**Computed density and volume per atom for a set of crystals that contain germanium**

The following table gives calculated values for the density and volume per atom of 11 crystals that contain germanium. The calculations were carried out in VASP with PBEsol. The mean atomic mass is included for comparison. It is fixed by the formula and is not a computed result.

| crystal | structure | density (g/cm³) | volume per atom (Å³) | mean atomic mass (u) |
|---|---|---|---|---|
| GeSb2Te4 | I422 | 6.60 | 29.7 | 118 |
| PtGe15 | F-43m | 5.89 | 22.6 | 80 |
| SiGe | P-6m2 | 3.94 | 21.3 | 50 |
| Mg2GeSe3 | P-3m1 | 4.74 | 20.9 | 60 |
| Si15Ge | F-43m | 2.54 | 20.2 | 31 |
| GeBi2O4 | P-42m | 6.99 | 18.8 | 79 |
| HfGe | CsCl type | 11.56 | 18.0 | 126 |
| RhGe | P2_13 | 10.25 | 14.2 | 88 |
| NiGe | CsCl type | 8.67 | 12.6 | 66 |
| NiGe | P4/mmm | 8.67 | 12.6 | 66 |
| Be5Ge | P6/mmm | 3.22 | 10.1 | 20 |

There is a general tendency for the mean atomic mass to be higher where the density is higher. The trend does not hold for NiGe (CsCl type) and GeSb2Te4. Although the density of NiGe (CsCl type) is higher (8.67 g/cm³ compared with 6.60 g/cm³), its mean atomic mass of 66 u is lower than the 118 u of GeSb2Te4. Why is GeSb2Te4 less dense than NiGe (CsCl type) when its atoms are heavier? Its atoms take up more room (29.7 Å³ against 12.6 Å³), and since density is the mean atomic mass divided by the volume per atom, this is enough to give GeSb2Te4 the lower density. Of the crystals in the table, HfGe has the highest density, 11.56 g/cm³, and Si15Ge has the lowest, 2.54 g/cm³.